For 6 crystals of space group C222, the volume per atom and effective electron mass given below were calculated with PBE using SIESTA. The mean atomic mass is determined by the formula and is independent of the calculations.

<table>
<tr><th>crystal</th><th>volume per atom (Å³)</th><th>electron mass (mₑ)</th><th>mean atomic mass (u)</th></tr>
<tr><td>ZrHf2O6</td><td>24.855</td><td>0.58</td><td>60.5</td></tr>
<tr><td>Al6BiSbAs4</td><td>26.426</td><td>0.08</td><td>66.0</td></tr>
<tr><td>HfSi2O6</td><td>17.266</td><td>0.57</td><td>36.7</td></tr>
<tr><td>ZrGe3O8</td><td>12.131</td><td>0.36</td><td>36.4</td></tr>
<tr><td>Ge2SnO6</td><td>18.885</td><td>0.40</td><td>40.0</td></tr>
<tr><td>ZrGe2O6</td><td>19.935</td><td>0.98</td><td>36.9</td></tr>
</table>

The volume per atom is largest for Al6BiSbAs4, with 26.426 Å³, and smallest for ZrGe3O8, with 12.131 Å³. Crystals with a higher mean atomic mass generally have a larger volume per atom as well. One departure from the trend concerns Ge2SnO6 and ZrGe2O6. The mean atomic mass is 40.0 u for Ge2SnO6 and 36.9 u for ZrGe2O6, while the volume per atom is 18.885 Å³ and 19.935 Å³ respectively, so the volume per atom of Ge2SnO6 is smaller. Although their mean atomic mass is almost equal (36.4 u for ZrGe3O8, 36.9 u for ZrGe2O6), the two crystals differ markedly in volume per atom, with 12.131 Å³ and 19.935 Å³. The 3 crystals that contain germanium have a mean volume per atom of 16.984 Å³. For the others, the mean is 22.849 Å³. PBE generally yields slightly expanded volumes, and the densities it gives are accordingly somewhat underestimated.